The table lists the maximum zone-centre phonon frequency without LO shift and Poisson's ratio of 11 crystals that contain copper. All values were calculated with EAM in LAMMPS 22 Jul 2025.

```
crystal,structure,"max. phonon at Γ, no LO shift (cm⁻¹)",Poisson's ratio
CoCuAg,Imm2,225,0.3911
Cu3Pd,Cu3Au type,252,0.3819
CuPt8,I4/mmm,184,0.3810
CoCuPt2,I-4m2,234,0.3776
Co2CuPt,Cm,286,0.3629
CuAg,P4/mmm,209,0.3495
Co7Cu,P4/mmm,313,0.3379
Co3NiCu,R3m,302,0.3212
CoCu,C2/m,298,0.3106
CoCu,R-3m,300,0.3101
CoNi2Cu2,I4/mmm,292,0.2968
```

Of all crystals in the table, Co7Cu has the highest maximum zone-centre phonon frequency without LO shift, at 313 cm⁻¹. The lowest maximum zone-centre phonon frequency without LO shift belongs to CuPt8, at 184 cm⁻¹. The maximum zone-centre phonon frequency without LO shift and the Poisson's ratio tend to move in opposite directions. A higher maximum zone-centre phonon frequency without LO shift mostly comes with a lower Poisson's ratio. An exception appears with Co7Cu and CoNi2Cu2. Of the two, Co7Cu has the higher maximum zone-centre phonon frequency without LO shift: 313 cm⁻¹ versus 292 cm⁻¹. Its Poisson's ratio, however, is higher: 0.3379 versus 0.2968. Likewise, compare Cu3Pd with CuAg. The maximum zone-centre phonon frequency without LO shift of Cu3Pd is 252 cm⁻¹, and that of CuAg is 209 cm⁻¹. The higher maximum zone-centre phonon frequency without LO shift belongs to Cu3Pd. The Poisson's ratio of Cu3Pd is nevertheless higher, with 0.3819 against 0.3495. Split the table into two groups. The 8 crystals that contain cobalt average 281 cm⁻¹ in maximum zone-centre phonon frequency without LO shift. The rest average 215 cm⁻¹.